Calculated values of gap between filled and empty levels and substitution energy: arsenic-doped crystals that contain nitrogen

The table lists the gap between filled and empty levels and substitution energy of 6 arsenic-doped crystals that contain nitrogen, calculated with r2SCAN+rVV10 in the unnamed plane-wave code.

| crystal | crystal structure | defect | gap between filled and empty levels (eV) | substitution energy (eV) |
|---|---|---|---|---|
| ZnCN2 | I-42d | As-doped, cell of 32 atoms | 3.00 | 2.42 |
| ZnGaNO | Pca2_1 | As-doped, cell of 32 atoms | 1.32 | 2.50 |
| HgCN2 | P2_1/c | As-doped, cell of 32 atoms | 0.51 | 2.80 |
| MnCN2 | R-3m | As-doped, cell of 32 atoms | 1.36 | 3.54 |
| GaN | wurtzite | As-doped, cell of 36 atoms | 1.29 | 4.43 |
| ZnAlNO | Pmc2_1 | As-doped, cell of 32 atoms | 0.33 | 7.57 |

The gap between filled and empty levels and the substitution energy tend to move in opposite directions across the table. As-doped MnCN2 does not follow this pattern: its substitution energy is higher than that of As-doped ZnGaNO (3.54 eV against 2.50 eV), yet its gap between filled and empty levels is larger (1.36 eV against 1.32 eV). Of the crystals listed, As-doped ZnCN2 has the largest gap between filled and empty levels (3.00 eV) and As-doped ZnAlNO the smallest (0.33 eV).